Table of elastic constant C44, minimum optical phonon frequency, volume per atom and bulk modulus for crystals of three elements

The table lists the elastic constant C44, minimum optical phonon frequency, volume per atom and bulk modulus of 18 crystals of three elements, calculated with SevenNet-l3i5 in SevenNet.

| crystal | C44 (GPa) | min. optical phonon at Γ (cm⁻¹) | volume per atom (Å³) | bulk modulus (GPa) |
|---|---|---|---|---|
| AlIrO4 (I4_1md) | 119 | 152 | 10.1 | 241.2 |
| PtIrSi (half-Heusler) | 46 | 143 | 15.4 | 232.5 |
| AlNi5As (P4/mmm) | 80 | 130 | 12.3 | 181.4 |
| SmB5C (P4mm) | 31 | 112 | 9.7 | 164.6 |
| TaWGe (I4mm) | 96 | 92 | 16.4 | 236.9 |
| WMo2C3 (P-6m2) | 153 | 71 | 10.5 | 381.7 |
| Ta2WN3 (R32) | 126 | 66 | 10.5 | 310.9 |
| Eu2TeSe (R-3m) | 29 | 62 | 32.4 | 28.6 |
| TiNb5N6 (P-3m1) | 114 | 61 | 10.8 | 279.8 |
| Fe2Ag3Pd3 (P4mm) | 50 | 59 | 15.5 | 117.9 |
| SrMg4Ti (P-6m2) | 8 | 54 | 26.7 | 30.7 |
| In3Te2S (P-3m1) | 20 | 46 | 28.0 | 43.4 |
| Na3NbS4 (P-43m) | 0 | 42 | 41.3 | 6.4 |
| B4SbAs5 (R3m) | 17 | 37 | 16.1 | 90.6 |
| GaIn4As5 (R3m) | 20 | 32 | 28.5 | 49.6 |
| Al7Co4Rh3 (P3m1) | 47 | 30 | 13.9 | 146.8 |
| CdHg4Te5 (I-4m2) | 18 | 20 | 36.8 | 33.6 |
| Sr2SbCl (P4/mmm) | 4 | 17 | 34.7 | 26.0 |

Crystals with a higher minimum optical phonon frequency mostly have a smaller volume per atom. The tendency does not hold for Eu2TeSe and Al7Co4Rh3. Although the minimum optical phonon frequency of Eu2TeSe, 62 cm⁻¹, is higher than that of Al7Co4Rh3, 30 cm⁻¹, its volume per atom of 32.4 Å³ is larger than the 13.9 Å³ of Al7Co4Rh3.